For 8 crystals of space group R3m that contain phosphorus, the table gives the densities of states near the Fermi level that FLEUR yields at the PBEsol level. The crystal structures stem from an earlier PBE relaxation. The column for mean atomic mass follows directly from each formula and involves no calculation of the crystal.

| crystal | mean atomic mass (u) | DOS within 0.2 eV of the Fermi level (states/eV per atom) |
|---|---|---|
| Ga2SbP | 73.05 | 0.05 |
| SnPbSbP | 119.66 | 0.42 |
| ZnSnAsP | 72.50 | 0.13 |
| SnPbBiP | 141.47 | 0.41 |
| ZnGeAsP | 60.98 | 0.23 |
| GaInSbP | 84.32 | 0.16 |
| AlInSbP | 73.63 | 0.08 |
| HfTi3P3C | 53.38 | 0.48 |

We find no clear link between the mean atomic mass and the density of states near the Fermi level in this set. The density of states near the Fermi level ranges from 0.05 states/eV per atom for Ga2SbP to 0.48 states/eV per atom for HfTi3P3C.